### Minimum direct gaps of crystals of space group C2

Listed are 8 crystals of space group C2 and their minimum direct gaps. The calculations used RPBE and were carried out in GPAW 26.7.0. The structures were relaxed with a different method, PBE, before these calculations. No calculation lies behind the mean atomic mass. It follows directly from the formula.

| crystal | mean atomic mass (u) | minimum direct gap (eV) |
|---|---|---|
| TiMoBi2O8 | 57.5 | 1.73 |
| GeCO4 | 24.8 | 2.63 |
| Si2SnO6 | 30.1 | 3.56 |
| LaYTa2O8 | 59.8 | 4.22 |
| TiSi3O8 | 21.7 | 4.26 |
| LuScSi2O7 | 35.3 | 4.84 |
| Si3GeO8 | 23.7 | 4.84 |
| HfSi2O6 | 36.7 | 5.54 |

Among these crystals, HfSi2O6 has the largest minimum direct gap (5.54 eV) and TiMoBi2O8 the smallest minimum direct gap (1.73 eV). Knowing the minimum direct gap of a crystal here says little about its mean atomic mass. The 5 crystals that contain silicon have a mean minimum direct gap of 4.61 eV. For the others, the mean is 2.86 eV.